Computed band gaps for crystals of space group C2/c

What follows are the calculated band gaps of 8 crystals of space group C2/c. The method was rev-vdW-DF2, and the program was Quantum ESPRESSO. The calculations did not produce the mean atomic mass. It follows from the formula of each crystal.

```
crystal,band gap (eV),mean atomic mass (u)
RuO4,2.326,33.0
Hg2WO4,1.609,92.7
Hg2MoO4,1.568,80.2
GeH4,1.558,15.3
CrHg2O4,0.891,73.9
PdSe2O5,0.863,43.0
PdCl2,0.652,59.1
PdBr2,0.464,88.7
```

For this set of crystals, the mean atomic mass does not track the band gap. The 3 crystals that contain palladium have a mean band gap of 0.660 eV. The others average 1.590 eV.